Below are change in volume per atom, maximum gap near the Fermi level, substitution energy and distance to the site's neighbours of 7 point defects in crystals that contain lithium, all computed with LDA using VASP.

```
crystal,crystal structure,defect,change in volume (%),max. gap near the Fermi level (eV),substitution energy (eV),mean distance to neighbours (Å)
LiAsO3,R-3,"Ge-doped, cell of 40 atoms",0.131,3.807,0.9,1.89
SrLi2GeS4,I-42m,"Sb-doped, +0.8% biaxial strain in the (001) plane, cell of 32 atoms",1.489,1.143,2.0,2.45
Li3Bi,P6_3/mmc,"Sb-doped, cell of 24 atoms",-1.163,0.295,-0.4,2.87
LiZnP,half-Heusler,"Ni-doped, cell of 48 atoms",-0.864,0.912,1.9,2.36
LiAgCl2,I4_1/amd,"Hg-doped, cell of 32 atoms",2.536,0.265,0.7,2.83
LiAlO2,R-3m,"Zn-doped, cell of 64 atoms",2.914,5.263,5.9,2.19
RbLiO,P6_3/mmc,"Hg-doped, cell of 24 atoms",8.832,1.473,3.7,2.31
```

- Broadly, a crystal with a higher substitution energy also has a larger change in volume per atom.
- This does not hold for Ni-doped LiZnP and Hg-doped LiAgCl2. Although Ni-doped LiZnP has the higher substitution energy (1.9 eV against 0.7 eV), its change in volume per atom of -0.864 % is smaller than the 2.536 % of Hg-doped LiAgCl2.
- Crystals that contain oxygen (3 in all) average 3.959 % in change in volume per atom, against 0.500 % for the remaining ones.
- Of all entries, Hg-doped RbLiO has the largest change in volume per atom, at 8.832 %, and Sb-doped Li3Bi the smallest, at -1.163 %.

The defects are neutral, and their energies are for atoms exchanged with the pure elements.